The table holds 17 films that contain oxygen with their ionisation energy and surface energy, all calculated with r2SCAN using the unnamed plane-wave code.

```json
[
  {"crystal": "SiO2(010)", "crystal structure": "Pna2_1", "film": "14.2 Å", "ionisation energy (eV)": 8.3, "surface energy (J/m²)": 2.2},
  {"crystal": "MgCuO3(0001)", "crystal structure": "R-3", "film": "9.1 Å", "ionisation energy (eV)": 8.0, "surface energy (J/m²)": 0.8},
  {"crystal": "ZrGe2O6(10-10)", "crystal structure": "P-31m", "film": "12.7 Å", "ionisation energy (eV)": 7.4, "surface energy (J/m²)": 1.7},
  {"crystal": "ScPO4(100)", "crystal structure": "I-4", "film": "8.6 Å", "ionisation energy (eV)": 7.0, "surface energy (J/m²)": 0.9},
  {"crystal": "Y2ZnNiO6(11-20)", "crystal structure": "R-3", "film": "10.9 Å", "ionisation energy (eV)": 6.6, "surface energy (J/m²)": 1.3},
  {"crystal": "SrBiClO2(100)", "crystal structure": "Cmcm", "film": "5.7 Å", "ionisation energy (eV)": 6.4, "surface energy (J/m²)": 0.8},
  {"crystal": "ThSeO(100)", "crystal structure": "P4/nmm", "film": "4.0 Å", "ionisation energy (eV)": 6.3, "surface energy (J/m²)": 0.6},
  {"crystal": "Sr2ScBiO6(11-20)", "crystal structure": "R-3", "film": "8.7 Å", "ionisation energy (eV)": 6.1, "surface energy (J/m²)": 1.2},
  {"crystal": "ZrO2(100)", "crystal structure": "P4_2/nmc", "film": "21.7 Å", "ionisation energy (eV)": 6.0, "surface energy (J/m²)": 1.3},
  {"crystal": "Li2MgZrO4(100)", "crystal structure": "I-4m2", "film": "8.4 Å", "ionisation energy (eV)": 5.5, "surface energy (J/m²)": 1.0},
  {"crystal": "LaNbO4(110)", "crystal structure": "C2/c", "film": "9.8 Å", "ionisation energy (eV)": 5.3, "surface energy (J/m²)": 1.1},
  {"crystal": "MgZnO2(010)", "crystal structure": "Pmc2_1", "film": "22.4 Å", "ionisation energy (eV)": 5.2, "surface energy (J/m²)": 1.4},
  {"crystal": "BaRu2O6(11-20)", "crystal structure": "P-31m", "film": "5.3 Å", "ionisation energy (eV)": 5.2, "surface energy (J/m²)": 0.6},
  {"crystal": "AlCuO2(10-10)", "crystal structure": "P6_3/mmc", "film": "4.9 Å", "ionisation energy (eV)": 4.8, "surface energy (J/m²)": 1.1},
  {"crystal": "Na2LiRh3O6(010)", "crystal structure": "C2/m", "film": "14.1 Å", "ionisation energy (eV)": 3.6, "surface energy (J/m²)": 2.0},
  {"crystal": "BaSrO2(11-20)", "crystal structure": "R-3m", "film": "9.6 Å", "ionisation energy (eV)": 2.9, "surface energy (J/m²)": 1.1},
  {"crystal": "Ba2PdO3(100)", "crystal structure": "Immm", "film": "7.7 Å", "ionisation energy (eV)": 1.8, "surface energy (J/m²)": 1.0}
]
```

Sorting by the surface energy does not bring the ionisation energy into any recognisable order.